Crystals that contain potassium: density, minimum direct gap and effective electron mass

We start from a table of 7 crystals that contain potassium. For each one it gives the density, minimum direct gap and effective electron mass, as calculated with PBE in GPAW 26.7.0.

| crystal | density (g/cm³) | minimum direct gap (eV) | electron mass (mₑ) |
|---|---|---|---|
| KNa2SbBr6 (P4/m) | 3.01 | 0.882 | 0.190 |
| KMgP (P4/nmm) | 2.06 | 1.727 | 0.199 |
| KNaTe2H2 (Pm) | 3.06 | 2.168 | 0.306 |
| K2Se (antifluorite) | 2.27 | 2.212 | 0.325 |
| KCl (rock salt) | 1.93 | 5.097 | 0.455 |
| KH3F4 (R-3c) | 1.89 | 7.299 | 0.616 |
| KNaNb2O6 (R3m) | 4.38 | 2.567 | 0.940 |

The largest minimum direct gap in the table is that of KH3F4, at 7.299 eV. At the other end stands KNa2SbBr6, with 0.882 eV. Crystals with a larger minimum direct gap mostly have a larger effective electron mass as well.

A case that runs against it is KCl, whose minimum direct gap of 5.097 eV exceeds the 2.567 eV of KNaNb2O6, while its effective electron mass of 0.455 mₑ is smaller than the value for KNaNb2O6, 0.940 mₑ. Averaged over the 3 crystals that contain sodium, the minimum direct gap is 1.872 eV, against 4.084 eV for the remaining crystals.

Whether all of these crystals can be made is not something such calculations reveal. Some have only been studied on paper.